Each row gives the calculated density of states near the Fermi level, formation energy, mean nearest-neighbour distance and Fermi velocity for one of 6 crystals that contain zinc. The calculations used PBEsol, run in VASP.

```
crystal      structure  DOS within 0.2 eV of the Fermi level (states/eV per atom)  formation energy (eV/atom)  mean nearest-neighbour distance (Å)  mean Fermi velocity (×10⁵ m/s)
ZnOsAs2            R3m                                                        0.8                       0.385                               2.3681                           3.505
ZnInCdNi          P4mm                                                        0.3                       0.030                               2.7345                           7.552
ZnInAs    half-Heusler                                                        0.3                       0.144                               2.8222                           8.457
ZnCu3             Pmmm                                                        0.3                      -0.055                               2.5280                           9.351
ZnCuPt2        Heusler                                                        0.2                      -0.358                               2.5995                           9.709
ZnGa2         fluorite                                                        0.3                       0.026                               2.5883                          13.197
```

A higher density of states near the Fermi level generally goes with a higher formation energy. The highest formation energy in the table belongs to ZnOsAs2 (0.385 eV/atom), the lowest to ZnCuPt2 (-0.358 eV/atom).